### A table of calculated density of states near the Fermi level, volume per atom and density for crystals that contain gold

Using Quantum ESPRESSO and LDA, we determined the density of states near the Fermi level, volume per atom and density of 15 crystals that contain gold. The table summarizes these results.

| crystal | structure | DOS within 0.2 eV of the Fermi level (states/eV per atom) | volume per atom (Å³) | density (g/cm³) |
|---|---|---|---|---|
| Ti3Au | Pm-3n | 0.933 | 15.5 | 9.11 |
| Mn2FeAuO4 | Pmmm | 0.806 | 10.4 | 8.55 |
| AuPt | CsCl type | 0.733 | 15.6 | 20.83 |
| Hf2Al3Au | R-3m | 0.681 | 16.6 | 10.61 |
| ZrAu2 | I4/mmm | 0.528 | 17.8 | 15.08 |
| ScInAu2 | Heusler | 0.432 | 18.0 | 12.74 |
| AgAuSb2 | Cmmm | 0.386 | 21.4 | 10.64 |
| Hf2Au | I4/mmm | 0.369 | 19.2 | 15.94 |
| Au3Sn | P-6m2 | 0.313 | 18.3 | 16.10 |
| BaAl2AuGe | I4mm | 0.306 | 21.3 | 7.20 |
| Li2Au | I4/mcm | 0.300 | 16.7 | 7.00 |
| LaAl3Au | I4mm | 0.249 | 19.9 | 6.94 |
| AuHg | NiAs type | 0.242 | 21.3 | 15.47 |
| SrAuGe3 | I4mm | 0.241 | 20.6 | 8.10 |
| BaAuSi2Ge | I4mm | 0.231 | 20.4 | 7.56 |

The density of states near the Fermi level ranged from 0.231 states/eV per atom for BaAuSi2Ge to 0.933 states/eV per atom for Ti3Au. In general, a higher density of states near the Fermi level went together with a smaller volume per atom, although not in every case. The comparison of AgAuSb2 with LaAl3Au ran counter to this: a density of states near the Fermi level of 0.386 states/eV per atom against 0.249 states/eV per atom came with a volume per atom of 21.4 Å³ against 19.9 Å³, so the volume per atom of AgAuSb2 was larger. A second deviation was observed for Hf2Au, whose density of states near the Fermi level of 0.369 states/eV per atom exceeded the 0.300 states/eV per atom of Li2Au, and whose volume per atom of 19.2 Å³ was nonetheless larger than that of Li2Au (16.7 Å³). The 3 crystals that contain germanium had a mean density of states near the Fermi level of 0.259 states/eV per atom, compared with 0.498 states/eV per atom for the others. It is known that LDA gives slightly smaller volumes than measured, and hence slightly higher densities.